## Summary of mean nearest-neighbour distance, density of states near the Fermi level and Fermi velocity across crystals that contain oxygen

I've put the mean nearest-neighbour distance, density of states near the Fermi level and Fermi velocity of 6 crystals that contain oxygen into the table below. The figures come from LAK calculations run in VASP. The mean atomic mass isn't a calculated result, of course: it follows directly from the formula.

| crystal | mean atomic mass (u) | mean nearest-neighbour distance (Å) | DOS within 0.2 eV of the Fermi level (states/eV per atom) | mean Fermi velocity (×10⁵ m/s) |
|---|---|---|---|---|
| KO2 (I4/mmm) | 24 | 1.7651 | 1.58 | 1.3 |
| OsO3 (ReO3 type) | 60 | 1.8853 | 0.40 | 6.8 |
| ReO3 (ReO3 type) | 59 | 1.8921 | 0.23 | 8.5 |
| CuO (P4_2/mmc) | 40 | 1.9632 | 0.54 | 3.0 |
| Sc2AsO (R-3m) | 45 | 2.4596 | 0.42 | 4.5 |
| SmO (rock salt) | 83 | 2.5584 | 0.94 | 1.4 |

If you rank the crystals by density of states near the Fermi level and then by Fermi velocity, the second list is the first one reversed. Of all the crystals here, KO2 has the highest density of states near the Fermi level (1.58 states/eV per atom) and ReO3 the lowest (0.23 states/eV per atom).